# Calculated minimum direct gap and electron affinity of films that contain niobium

The table lists the minimum direct gap and electron affinity of 10 films that contain niobium. All values were calculated with PBE0@PBE in GPAW 26.7.0. These calculations use structures that were relaxed with PBE.

```
crystal           crystal structure    film  minimum direct gap (eV)  electron affinity (eV)
LaNbO4(001)                  I4_1/a   8.8 Å                    6.721                    1.82
NbAlO4(100)                    C2/m  17.5 Å                    6.001                    3.38
TaNbO5(010)                      Cm   7.7 Å                    5.720                    3.05
YNbO4(100)                     P2_1  15.6 Å                    5.556                    2.94
Na2TaNbO6(11-20)                R-3  11.1 Å                    5.440                    2.61
NbBO4(110)                 I4_1/amd   4.4 Å                    5.243                    4.26
NbInO4(001)                    P2/c  10.4 Å                    5.062                    3.34
LaNbSi2O8(100)                I-4m2   3.5 Å                    4.161                    4.14
NbSi2BiO8(100)                I-4m2  10.3 Å                    4.092                    3.71
Li2NbBiO6(11-20)                R-3   7.9 Å                    3.116                    5.67
```

A larger electron affinity usually means a smaller minimum direct gap in this table. The link is a tendency, not an exact one. One exception is NbAlO4(100) against Na2TaNbO6(11-20). NbAlO4(100) has the larger electron affinity (3.38 eV against 2.61 eV). Yet its minimum direct gap is larger: 6.001 eV against 5.440 eV. LaNbO4(001) has the largest minimum direct gap here, 6.721 eV. Li2NbBiO6(11-20) has the smallest, 3.116 eV.